# Table of change in volume per atom and density of states near the Fermi level for point defects in crystals that contain niobium

Below are the change in volume per atom and density of states near the Fermi level for 8 point defects in crystals that contain niobium. I obtained every value from PBEsol calculations run in the unnamed code.

```
crystal,crystal structure,defect,change in volume (%),DOS within 0.4 eV of the Fermi level (states/eV per atom)
TaNb3Al12,P2/m,"Ge-doped, cell of 32 atoms",-0.03,0.22
NbN,NiAs type,"Cu-doped, cell of 36 atoms",-0.39,0.26
Ta2Nb4C3,Cm,"W-doped, cell of 27 atoms",-0.71,0.41
Nb2C,CdI2 type,"Zr-doped, cell of 27 atoms",0.89,0.54
NbIr3,Cu3Au type,16.7% Co,-2.81,0.54
Nb3Te,Pm-3n,"I-doped, cell of 32 atoms",0.05,0.55
Ta2NbW5,P2/m,25% Hf,0.81,0.65
Nb,bcc,"Rh-doped, cell of 32 atoms",-0.96,1.28
```

As far as these results go, there is no clear link between density of states near the Fermi level and change in volume per atom. I find the largest change in volume per atom for Zr-doped Nb2C, at 0.89 %, and the smallest change in volume per atom for NbIr3 with 16.7% Co, at -2.81 %. The density of states near the Fermi level of NbIr3 with 16.7% Co, 0.54 states/eV per atom, is close to that of I-doped Nb3Te, 0.55 states/eV per atom. The change in volume per atom is not, since I get -2.81 % and 0.05 %.